Crystals of space group I-42d compared by lattice parameter c, band gap and volume per atom

In this section we look at 7 crystals of space group I-42d, whose lattice parameter c, band gap and volume per atom were calculated with HSEsol in VASP and are given in the table below.

| crystal | c (Å) | band gap (eV) | volume per atom (Å³) |
|---|---|---|---|
| CdSnP2 | 11.49 | 1.231 | 24.8 |
| ZnSnAs2 | 11.66 | 0.771 | 24.6 |
| ZnGeAs2 | 11.11 | 1.124 | 22.1 |
| GaCuSe2 | 10.99 | 1.411 | 21.4 |
| GaAuS2 | 10.56 | 1.012 | 20.5 |
| LiGaS2 | 10.18 | 4.262 | 19.5 |
| GaCuS2 | 10.43 | 2.243 | 18.3 |

On the whole, crystals with a larger volume per atom also tend to have a larger lattice parameter c, although the trend is not without exceptions. The tendency does not hold for CdSnP2 and ZnSnAs2. With a larger volume per atom (24.8 Å³ against 24.6 Å³), CdSnP2 still has a smaller lattice parameter c (11.49 Å against 11.66 Å). The lattice parameter c is largest for ZnSnAs2, where it reaches 11.66 Å, and smallest for LiGaS2, where it comes to 10.18 Å. Splitting the table into the 3 crystals that contain sulfur and those that do not, we find mean values of the lattice parameter c of 10.39 Å and 11.31 Å respectively.